Maximum atomic spin moment, density of states near the Fermi level and degree of spin polarisation near the Fermi level for a set of crystals that contain sulfur

Listed here are maximum atomic spin moment, density of states near the Fermi level and degree of spin polarisation near the Fermi level for 11 crystals that contain sulfur. They were obtained from calculations with GPAW 26.7.0 at the PBEsol level. The input structures were relaxed with rev-vdW-DF2 prior to this work. Mean atomic masses follow from the formula of each crystal and are not results of the calculations.

| crystal | mean atomic mass (u) | max. spin moment of an atom (μB) | DOS within 0.2 eV of the Fermi level (states/eV per atom) | degree of spin polarisation (%) |
|---|---|---|---|---|
| CoSbSO2 (Pmm2) | 49 | 1.7 | 0.41 | 34.5 |
| FeReSe2S2 (P3m1) | 77 | 1.3 | 0.83 | 35.8 |
| VWSe3S (P3m1) | 84 | 0.7 | 0.35 | 40.7 |
| HfVSe2S2 (P-3m1) | 75 | 1.1 | 0.32 | 46.7 |
| ReSnSe2S2 (P3m1) | 88 | 0.7 | 0.43 | 48.1 |
| ReSnSeS3 (P3m1) | 80 | 0.7 | 0.47 | 62.0 |
| PdReSe2S2 (P3m1) | 86 | 0.7 | 0.59 | 66.3 |
| VSnSe2S2 (P-3m1) | 65 | 1.1 | 0.28 | 70.7 |
| CrSeS (P3m1) | 54 | 2.3 | 0.57 | 75.8 |
| FeNiP2S6 (C2) | 37 | 3.1 | 0.43 | 77.2 |
| FeC2S2N2 (C2/m) | 25 | 3.3 | 0.48 | 88.7 |

In general, the maximum atomic spin moment is smaller where the mean atomic mass is higher. The relation is a tendency, not a rule. A counterexample is FeReSe2S2 against VSnSe2S2: its mean atomic mass is higher (77 u against 65 u), but its maximum atomic spin moment of 1.3 μB is larger than the 1.1 μB of VSnSe2S2.